Substitution energy and change in volume per atom of point defects in crystals that contain iron

For 7 point defects in crystals that contain iron we calculated the substitution energy and change in volume per atom with PBE in VASP, and the table collects those values.

```json
[
  {"crystal": "LuFe2", "crystal structure": "cubic Laves", "defect": "Ru-doped, cell of 24 atoms", "substitution energy (eV)": -0.53, "change in volume (%)": 1.1},
  {"crystal": "FeNiB2", "crystal structure": "Amm2", "defect": "Co-doped, cell of 24 atoms", "substitution energy (eV)": -0.27, "change in volume (%)": -0.5},
  {"crystal": "FeCo", "crystal structure": "CsCl type", "defect": "Ni-doped, cell of 32 atoms", "substitution energy (eV)": 0.30, "change in volume (%)": 0.0},
  {"crystal": "FeB4", "crystal structure": "Pnnm", "defect": "Mo-doped, cell of 40 atoms", "substitution energy (eV)": 0.74, "change in volume (%)": 2.5},
  {"crystal": "Fe7Co", "crystal structure": "Im-3m", "defect": "Au-doped, cell of 32 atoms", "substitution energy (eV)": 0.96, "change in volume (%)": 2.8},
  {"crystal": "BaAl9Fe2", "crystal structure": "P6/mmm", "defect": "Ga-doped, cell of 24 atoms", "substitution energy (eV)": 1.70, "change in volume (%)": 3.0},
  {"crystal": "NaFeO2", "crystal structure": "C2/m", "defect": "Pb-doped, cell of 32 atoms", "substitution energy (eV)": 2.24, "change in volume (%)": 3.3}
]
```

For change in volume per atom, the two ends are Pb-doped NaFeO2 at 3.3 % and Co-doped FeNiB2 at -0.5 %. There's a tendency here. Where the substitution energy is higher, the change in volume per atom is usually larger as well. Against the trend, Co-doped FeNiB2 has a higher substitution energy than Ru-doped LuFe2, -0.27 eV against -0.53 eV, and a change in volume per atom that is smaller, -0.5 % against 1.1 %.

All defects here carry no charge. Their energies assume that atoms are exchanged with the pure elements.